Crystals that contain sulfur compared by elastic constant C11, bulk modulus and Poisson's ratio

For 14 crystals that contain sulfur, the table gives elastic constant C11, bulk modulus and Poisson's ratio. Everything in it was computed with r2SCAN in the unnamed code.

```
crystal	structure	C11 (GPa)	bulk modulus (GPa)	Poisson's ratio
SnS2	Fd-3m	72	45.0	0.23
CsCrS2	R-3m	113	57.4	0.24
CeS	rock salt	242	90.3	0.24
K3NaS2O8	P-3m1	73	38.3	0.25
Zn3TeSeS	P3m1	102	61.6	0.30
Li3CrS4	P-43m	32	12.7	0.30
Zn6Se5S	R3	110	66.9	0.30
BaCu2S2	I4/mmm	140	72.5	0.31
Hf2SN2	P6_3/mmc	299	179.8	0.31
MgS	wurtzite	91	60.0	0.34
LaSc2S4I	P4/mmm	89	53.9	0.37
Hg4SeS3	P3m1	75	55.8	0.38
Ca2CdHgS4	P3m1	64	48.0	0.42
Ni2SeS	P-6m2	173	134.3	0.46
```

At the top end for bulk modulus is Hf2SN2 with 179.8 GPa. At the bottom is Li3CrS4 with 12.7 GPa. Crystals with a higher bulk modulus mostly have a higher elastic constant C11 as well, though not in every case. A case that breaks the pattern is Zn3TeSeS. Its bulk modulus is higher than that of CsCrS2 (61.6 GPa vs. 57.4 GPa), and still its elastic constant C11 is lower, 102 GPa against 113 GPa for CsCrS2.

One caveat: these calculations say nothing about whether every crystal here can be made, and some are purely hypothetical.